### Crystals of space group Pmm2: density, lattice parameter a, formation energy and minimum direct gap

Values: density, lattice parameter a, formation energy and minimum direct gap of 7 crystals of space group Pmm2, obtained from rVV10 calculations run in VASP.

| crystal | density (g/cm³) | a (Å) | formation energy (eV/atom) | minimum direct gap (eV) |
|---|---|---|---|---|
| Ga2B2PN3 | 3.463 | 3.0765 | −0.0437 | 1.54 |
| GaB3P2N2 | 2.853 | 3.0754 | −0.0951 | 1.43 |
| AlGaS2Br2 | 3.824 | 3.5709 | −1.0099 | 1.41 |
| GaB3As2N2 | 3.958 | 3.1843 | 0.1523 | 1.06 |
| SrPbPCl | 3.861 | 4.2256 | −0.9516 | 1.03 |
| AlB3As2N2 | 3.404 | 3.1672 | −0.0251 | 1.02 |
| SrPbPBr | 4.078 | 4.2492 | −0.8566 | 1.00 |

The largest minimum direct gap belongs to Ga2B2PN3 (1.54 eV), the smallest to SrPbPBr (1.00 eV). Where the lattice parameter a is larger, the minimum direct gap tends to be smaller. AlGaS2Br2 goes against this: its lattice parameter a is larger than that of AlB3As2N2 (3.5709 Å against 3.1672 Å), yet its minimum direct gap is larger (1.41 eV against 1.02 eV). Mean minimum direct gap: 1.36 eV for the 4 crystals that contain gallium, 1.02 eV for the rest.